Calculated band gap and ionisation energy for a set of single layers

The table below lists the band gap and ionisation energy of 10 single layers. All values were calculated with AM05 in SIESTA 5.4.2.

```
crystal  band gap (eV)  ionisation energy (eV)
MgCl2              6.3                     8.2
MgBr2              5.1                     7.3
MgI2               3.7                     6.4
ZrSnO4             2.5                     8.0
NaSbBr4            2.0                     6.6
WSe2               1.7                     5.2
CrCl3              1.6                     6.3
MoSe2              1.6                     5.3
CuSbBr4            0.5                     4.7
NbSI2              0.5                     5.0
```

Crystals with a higher ionisation energy generally have a larger band gap as well, although the relation is not strict. One deviation concerns CrCl3 and WSe2. The ionisation energy is higher for CrCl3, at 6.3 eV against 5.2 eV, but the band gap of CrCl3, 1.6 eV, is smaller than that of WSe2, 1.7 eV. Taken as a group, the 3 crystals that contain magnesium reach a mean band gap of 5.0 eV. The mean for the rest of the table is 1.5 eV.